The table below lists the band gap, ionisation energy and electron affinity of 10 films with (101) faces, all calculated with HSE06 in VASP. Structural relaxation had been carried out with PBEsol before the properties were calculated.

| crystal | crystal structure | film | band gap (eV) | ionisation energy (eV) | electron affinity (eV) |
|---|---|---|---|---|---|
| TeO2(101) | P4_12_12 | 12.2 Å | 3.692 | 6.9 | 3.16 |
| TiO2(101) | I4_1/amd | 10.5 Å | 4.018 | 8.5 | 4.51 |
| KLi3Mg4N4(101) | – | 12 Å, K at the surface | 0.430 | 1.8 | 1.39 |
| GeO2(101) | – | 7 Å, O at the surface | 4.109 | 8.6 | 4.50 |
| NiS(101) | P4_2/mmc | 8.5 Å | 1.458 | 6.1 | 4.68 |
| Ge3S2O4(101) | – | 7 Å, S at the surface | 2.070 | 6.9 | 4.83 |
| KInTe2(101) | I4/mcm | 11.1 Å | 1.973 | 5.2 | 3.26 |
| InTlTe2(101) | I4/mcm | 8.1 Å | 1.378 | 5.1 | 3.72 |
| InTe(101) | I4/mcm | 5.4 Å | 1.036 | 4.9 | 3.89 |
| Li3Mg4AgN4(101) | – | 12 Å, Ag at the surface | 0.997 | 3.7 | 2.67 |

Sorting the crystals by band gap reveals a general tendency for the ionisation energy to be higher where the band gap is larger. Comparing KInTe2(101) with NiS(101) shows a departure from the tendency: KInTe2(101) has the larger band gap (1.973 eV versus 1.458 eV) but the lower ionisation energy (5.2 eV versus 6.1 eV). For the 4 crystals that contain oxygen, the band gap averages 3.472 eV. The remaining entries average 1.212 eV. Of the crystals listed, GeO2(101) has the largest band gap (4.109 eV), while the smallest band gap belongs to KLi3Mg4N4(101) (0.430 eV).